Calculated values (PBE, VASP) of the elastic constant C12, elastic constant C11 and formation energy for 9 crystals that contain sodium follow.

| crystal | structure | C12 (GPa) | C11 (GPa) | formation energy (eV/atom) |
|---|---|---|---|---|
| NaNbO3 | P4/mbm | 67.5 | 217 | -2.534 |
| NaMgAs | P6_3/mmc | 42.7 | 91 | -0.516 |
| NaCuHg | P-6m2 | 42.0 | 71 | 0.047 |
| NaMnF3 | cubic perovskite | 39.2 | 116 | -2.435 |
| NaBeAs | P6_3/mmc | 33.9 | 152 | -0.395 |
| Na2CdGe | F-43m | 22.7 | 42 | -0.098 |
| NaAgSe | I4/mmm | 22.2 | 20 | -0.587 |
| NaLiSe | half-Heusler | 15.6 | 52 | -1.110 |
| KNaHI | P4mm | 4.8 | 26 | -0.770 |

As a rule, a higher elastic constant C12 goes with a higher elastic constant C11, though not in every case. NaMgAs and NaBeAs do not fit. The elastic constant C12 is higher for NaMgAs (42.7 GPa against 33.9 GPa), while the elastic constant C11 of NaMgAs is lower (91 GPa against 152 GPa). The highest elastic constant C11 in the table belongs to NaNbO3 (217 GPa), the lowest to NaAgSe (20 GPa).